Sheets that contain iron, calculated net spin moment per atom and layer spacing

Given below: net spin moment per atom and layer spacing of 12 sheets that contain iron. All values were calculated with rev-vdW-DF2, using VASP.

| crystal | form | net moment per atom (μB) | layer spacing (Å) |
|---|---|---|---|
| CdFeCl4 | 2 layers | 0.667 | 5.829 |
| MnFeSe2 | 4 layers | 0.663 | 5.743 |
| Fe2PBr | 3 layers | 1.118 | 5.808 |
| FeNiCl4 | 2 layers | 1.000 | 5.780 |
| Fe2TeSe | 2 layers | 0.889 | 6.201 |
| FeCl2 | 3 layers | 1.333 | 5.898 |
| FeC2S2N2 | 2 layers | 0.571 | 5.998 |
| FeBiSbTe4 | 2 layers | 0.548 | 13.588 |
| FeBr2 | parallel, Br over a deeper Br | 1.333 | 6.247 |
| Ga2FeS4 | 2 layers | 0.540 | 12.247 |
| Fe2AsCl | 4 layers | 1.154 | 6.040 |
| Fe2AsI | 3 layers | 1.158 | 6.140 |

FeBiSbTe4 has the largest layer spacing in the table, 13.588 Å, and MnFeSe2 the smallest, 5.743 Å. The net spin moment per atom does not follow the layer spacing in any clear way.